# Computed maximum atomic spin moment and gap between filled and empty levels of point defects in crystals that contain sulfur

Given below: maximum atomic spin moment and gap between filled and empty levels of 7 point defects in crystals that contain sulfur. All values were calculated with r2SCAN+D4, using the unnamed code. The geometries used here come from a relaxation with r2SCAN.

| crystal | crystal structure | defect | max. spin moment of an atom (μB) | gap between filled and empty levels (eV) |
|---|---|---|---|---|
| Li3PS4 | I-42m | Li vacancy (site 2 of 2), cell of 31 atoms | 0.06 | 0.00 |
| CuBS2 | I-42d | Br-doped, cell of 32 atoms | 0.19 | 0.03 |
| GaInS2 | – | In vacancy, sheet, cell of 35 atoms | 0.22 | 0.14 |
| Mg2InAgS4 | I-42m | 12.5% Bi | 0.31 | 0.21 |
| Ga2Ag2Te3S | C2 | Sb-doped, cell of 32 atoms | 0.26 | 0.23 |
| AgGaS2 | I-42d | As-doped, cell of 32 atoms | 0.23 | 0.46 |
| Li2In2SeS3 | C2 | 8.33% P | 0.44 | 0.73 |

Gap between filled and empty levels: maximum 0.73 eV (Li2In2SeS3 with 8.33% P), minimum 0.00 eV (the Li vacancy in Li3PS4). Crystals with a larger maximum atomic spin moment mostly have a larger gap between filled and empty levels as well. This does not hold for Mg2InAgS4 with 12.5% Bi and As-doped AgGaS2. The maximum atomic spin moment of Mg2InAgS4 with 12.5% Bi, 0.31 μB, exceeds the 0.23 μB of As-doped AgGaS2, but the gap between filled and empty levels of Mg2InAgS4 with 12.5% Bi is smaller: 0.21 eV against 0.46 eV.